## Data on crystals that contain nitrogen: longitudinal speed of sound, band gap, transverse speed of sound and Poisson's ratio

This table gives longitudinal speed of sound, band gap, transverse speed of sound and Poisson's ratio for 6 crystals that contain nitrogen. They were computed in Quantum ESPRESSO at the PBEsol level.

```
crystal          longitudinal speed of sound (km/s)  band gap (eV)  transverse speed of sound (km/s)  Poisson's ratio
Zr2CN4 (P-3m1)                                  6.7           2.01                             2.633            0.408
Y2AlN3 (P-3m1)                                  7.5           0.37                             4.177            0.279
Zr4P3N (Pm-3m)                                  6.8           0.00                             3.787            0.276
TaNbN (P3m1)                                    6.1           0.00                             3.305            0.291
HfGeN2 (P4/mmm)                                 5.6           0.00                             2.914            0.318
HfPN3 (Amm2)                                    6.7           0.78                             3.338            0.335
```

A higher Poisson's ratio is, as a rule, accompanied by a larger band gap. The tendency does not hold for HfGeN2 and Y2AlN3. Although the Poisson's ratio of HfGeN2, 0.318, is higher than that of Y2AlN3, 0.279, its band gap of 0.00 eV is smaller than the 0.37 eV of Y2AlN3.

Calculated with PBEsol, band gaps are usually smaller than the measured ones.